## Formation energy and density of states near the Fermi level of crystals of space group Cmcm that contain boron

In the following table, 7 crystals of space group Cmcm that contain boron are compared by their formation energy and density of states near the Fermi level. These values come from calculations with PBEsol in GPAW.

| crystal | formation energy (eV/atom) | DOS within 0.2 eV of the Fermi level (states/eV per atom) |
|---|---|---|
| AlMoB | -0.49 | 0.232 |
| NiB | -0.30 | 0.282 |
| CoB | -0.44 | 0.350 |
| TiWB3 | -0.58 | 0.373 |
| TiMoB3 | -0.67 | 0.401 |
| TiCrB3 | -0.61 | 0.474 |
| TiB | -0.88 | 0.532 |

Of the crystals in the table, TiB has the highest density of states near the Fermi level, at 0.532 states/eV per atom, and AlMoB has the lowest density of states near the Fermi level, at 0.232 states/eV per atom. Crystals with a higher density of states near the Fermi level mostly have a lower formation energy, although this is a tendency and not a strict rule. NiB departs from this tendency: its density of states near the Fermi level is higher than that of AlMoB (0.282 states/eV per atom against 0.232 states/eV per atom), yet its formation energy is higher (-0.30 eV/atom against -0.49 eV/atom). For TiCrB3 0.474 states/eV per atom, TiMoB3 0.401 states/eV per atom, TiWB3 0.373 states/eV per atom, where only one element is replaced by the next one down its group, the density of states near the Fermi level goes down with each step. A mean density of states near the Fermi level of 0.445 states/eV per atom is found for the 4 crystals that contain titanium, while the other crystals have a mean of 0.288 states/eV per atom.